This table contains 13 crystals that contain sulfur with their mean nearest-neighbour distance and band gap, calculated with LDA in CP2K 2026.2. The column for mean atomic mass is computed from the formula alone. Band gaps from LDA generally underestimate measured values.

| crystal | structure | mean atomic mass (u) | mean nearest-neighbour distance (Å) | band gap (eV) |
|---|---|---|---|---|
| Pb5S4O | I4/mmm | 118 | 2.73 | 0.00 |
| ZnCd2Hg3Te3S3 | Cm | 114 | 2.50 | 0.00 |
| Cd2Hg3Se2S3 | R3m | 108 | 2.54 | 0.00 |
| Sn6Te3Se2S | C2/m | 107 | 2.96 | 0.00 |
| In8Se7S | Pm | 94 | 2.61 | 0.26 |
| Zr3Se2S4 | C2/m | 62 | 2.55 | 0.29 |
| Mo2SeS3 | Pm | 61 | 2.41 | 0.66 |
| RbYS2 | R-3m | 60 | 2.84 | 1.97 |
| CaZnSeS | R3m | 54 | 2.42 | 1.51 |
| MgCdS2 | P3m1 | 50 | 2.47 | 1.71 |
| Cu3AsS4 | P-43m | 49 | 2.24 | 0.00 |
| NiS | NiAs type | 45 | 2.32 | 0.00 |
| CaMnS2 | R3m | 40 | 2.42 | 0.72 |

In most cases, the larger the mean nearest-neighbour distance, the higher the mean atomic mass. The tendency does not hold for RbYS2 compared with ZnCd2Hg3Te3S3. Although RbYS2 has the larger mean nearest-neighbour distance (2.84 Å, against 2.50 Å for ZnCd2Hg3Te3S3), its mean atomic mass of 60 u is lower than the 114 u of ZnCd2Hg3Te3S3. Similar mean nearest-neighbour distance does not imply similar mean atomic mass: Cd2Hg3Se2S3 has 2.54 Å and 108 u, Zr3Se2S4 has 2.55 Å and 62 u. Among the crystals listed, mean nearest-neighbour distance is largest for Sn6Te3Se2S and smallest for Cu3AsS4, with 2.96 Å and 2.24 Å respectively.